# Calculated mean nearest-neighbour distance and minimum direct gap for crystals of three elements

The table lists the mean nearest-neighbour distance and minimum direct gap of 11 crystals of three elements, calculated with PBE in GPAW.

| crystal | structure | mean nearest-neighbour distance (Å) | minimum direct gap (eV) |
|---|---|---|---|
| In2BrCl | P4/mmm | 3.3690 | 1.1 |
| CdPb2Se3 | P-3m1 | 2.9902 | 0.5 |
| Na4SeS | Amm2 | 2.8896 | 1.4 |
| GeSnS2 | R3m | 2.6799 | 0.3 |
| AlIn2P3 | I-4m2 | 2.4852 | 1.2 |
| ScIn7N8 | C2/m | 2.3246 | 0.3 |
| HfTi2O6 | P-3m1 | 2.0688 | 1.7 |
| K2PtH4 | I4/mmm | 2.0017 | 2.6 |
| Si3SnC4 | Amm2 | 1.9280 | 1.3 |
| TaHO2 | P4/mmm | 1.9273 | 1.5 |
| HfTi3O8 | P3m1 | 1.8279 | 3.4 |

In2BrCl has the largest mean nearest-neighbour distance (3.3690 Å), while HfTi3O8 has the smallest mean nearest-neighbour distance (1.8279 Å). As a tendency, a larger minimum direct gap goes with a smaller mean nearest-neighbour distance. For Na4SeS and ScIn7N8 the order is different: Na4SeS has the larger minimum direct gap (1.4 eV versus 0.3 eV), while its mean nearest-neighbour distance (2.8896 Å) is larger than that of ScIn7N8 (2.3246 Å).